### Results for films that contain nitrogen, electron affinity and surface energy

This log entry collects the electron affinity and surface energy of 18 films that contain nitrogen, calculated at the PBE level in the unnamed plane-wave code.

```
crystal         crystal structure    film  electron affinity (eV)  surface energy (J/m²)
SiGeSnN4(010)              P2_1/m   6.3 Å                    5.27                  1.657
Sn3N4(0001)                P6_3/m   3.5 Å                    4.91                  0.785
In2PN(11-20)                 P3m1   9.7 Å                    4.74                  0.349
GaInN2(11-20)                 R3m   8.5 Å                    4.63                  1.244
Ga3InN4(010)                   Cm   5.0 Å                    4.61                  1.491
AlGaPN(11-20)                 R3m   7.0 Å                    4.10                  0.350
ZnSiN2(11-20)                P3m1  13.8 Å                    4.08                  0.831
Al2PN(11-20)                 P3m1   5.2 Å                    3.97                  0.668
Sc3Al2N5(100)                C2/m   3.5 Å                    3.93                  1.980
SiGeN2O(001)                 P2_1   9.7 Å                    3.92                  1.445
Al5P3N2(11-20)                R3m   3.6 Å                    3.56                  0.309
YInB2N4(010)                   Cm   5.8 Å                    3.53                  0.432
YSc4N5(100)                  C2/m  14.1 Å                    3.49                  2.777
La4S3N2(100)                 Pnnm   6.8 Å                    3.19                  0.657
Sc4InN5(110)               I4/mmm   9.1 Å                    2.94                  1.029
Sc3InN4(110)               P4/mmm   9.1 Å                    2.84                  0.997
Sc2AlN3(110)               I4/mmm   8.8 Å                    2.83                  0.971
BN(11-20)                wurtzite  12.8 Å                    2.67                  2.167
```

Plotted against each other, surface energy and electron affinity scatter without a clear trend in this set. Averaged over the 5 crystals that contain scandium, the electron affinity is 3.21 eV. The remaining crystals average 4.09 eV. Of all entries, SiGeSnN4(010) comes out with the largest electron affinity (5.27 eV) and BN(11-20) with the smallest electron affinity (2.67 eV).